The minimum direct gaps of 10 crystals of space group R-3m that contain oxygen were calculated with PBE in CP2K, and the results are collected in the following table. Note that the column for the mean atomic mass comes from the formula alone and not from the calculations.

| crystal | minimum direct gap (eV) | mean atomic mass (u) |
|---|---|---|
| CsTe2O6 | 0.289 | 54 |
| CsS2O6 | 0.811 | 33 |
| Li2NbCo3O8 | 0.857 | 29 |
| Li3InO2 | 1.289 | 28 |
| RbLi6BiO6 | 1.341 | 31 |
| LaCuO2 | 2.663 | 59 |
| K2Al2SO3 | 2.890 | 27 |
| Rb2Al2SO3 | 3.085 | 38 |
| Zr3SiO8 | 3.299 | 36 |
| Cs2Al2SO3 | 3.498 | 50 |

The minimum direct gap is largest for Cs2Al2SO3, at 3.498 eV, and smallest for CsTe2O6, at 0.289 eV. The mean atomic mass does not follow the minimum direct gap in any obvious way here.